## Listing of minimum optical phonon frequency, basal-plane product of resistivity and mean free path and Drude plasma energy for crystals of space group P4/mmm that contain tungsten

The table lists minimum optical phonon frequency, basal-plane product of resistivity and mean free path and Drude plasma energy for 9 crystals of space group P4/mmm that contain tungsten, calculated with PBEsol in GPAW.

| crystal | min. optical phonon at Γ (cm⁻¹) | basal-plane product of resistivity and mean free path (×10⁻¹⁶ Ω m²) | Drude plasma energy (eV) |
|---|---|---|---|
| Ta2PtW | 48.4 | 9.92 | 5.022 |
| Cu2PtW | 64.0 | 5.45 | 5.161 |
| Al2PtW | 86.4 | 9.69 | 6.415 |
| Ta2RuW | 101.5 | 15.49 | 4.230 |
| Ta2CuW | 102.0 | 9.24 | 4.999 |
| Ta2IrW | 110.6 | 9.89 | 5.114 |
| TiAl2W | 113.5 | 11.11 | 5.004 |
| PtWMo2 | 126.6 | 5.91 | 7.673 |
| AlCo2W | 156.7 | 12.03 | 4.702 |

The minimum optical phonon frequency ranges from 48.4 cm⁻¹ for Ta2PtW to 156.7 cm⁻¹ for AlCo2W. In this set, minimum optical phonon frequencies do not follow basal-plane products of resistivity and mean free path in any clear way. Compare Ta2PtW and Ta2IrW. Their basal-plane products of resistivity and mean free path nearly match at 9.92 ×10⁻¹⁶ Ω m² and 9.89 ×10⁻¹⁶ Ω m², while their minimum optical phonon frequencies stand clearly apart at 48.4 cm⁻¹ and 110.6 cm⁻¹. Averaged over the 4 crystals that contain platinum, the minimum optical phonon frequency is 81.3 cm⁻¹. The others average 116.9 cm⁻¹.